**Crystals that contain copper, calculated density and volume per atom**

For 16 crystals that contain copper, SIESTA 5.4.2 calculations at the AM05 level give the density and volume per atom shown below. Mean atomic masses are fixed by the formulas and need no calculation.

```
crystal,density (g/cm³),volume per atom (Å³),mean atomic mass (u)
SrCaCu2O4 (P4/mmm),5.33,12.410,39.85
ZnCdCu2O4 (Pm),6.10,12.551,46.11
CoCuSiGe (Pmc2_1),7.24,12.804,55.80
Ni2CuSn (Heusler),9.66,12.878,74.91
SrCu5 (P6/mmm),7.31,15.347,67.56
Cu2SeS (P-6m2),6.33,15.626,59.53
Al2Cu (P4/mmm),4.09,15.902,39.17
InCuAg2 (I-4m2),9.97,16.413,98.53
InCu (CsCl type),8.75,16.916,89.18
Hf2Cu (I4/mmm),13.02,17.880,140.18
LiIn2Cu3 (P-3m1),6.56,18.023,71.20
Cu2TeSe (P-6m2),7.45,18.589,83.42
Cu2Te (antifluorite),7.42,19.002,84.90
InCuTeS (I2_12_12_1),5.46,25.691,84.51
CuSbSe2 (P3m1),5.52,25.804,85.81
Cu2HgSiTe4 (I-42m),6.38,28.169,108.27
```

Of all entries, Cu2HgSiTe4 has the largest volume per atom (28.169 Å³) and SrCaCu2O4 the smallest (12.410 Å³). By and large, the crystals with the higher mean atomic mass are also those with the larger volume per atom. Against this tendency, the mean atomic mass of InCuAg2 exceeds that of Cu2TeSe (98.53 u against 83.42 u), while its volume per atom is smaller: 16.413 Å³ against 18.589 Å³. Hf2Cu and InCuTeS are another exception. Hf2Cu has the higher mean atomic mass (140.18 u against 84.51 u), yet its volume per atom is smaller than that of InCuTeS (17.880 Å³ against 25.691 Å³). Whether each of these crystals can be made is not shown by such calculations, and some are known only on paper.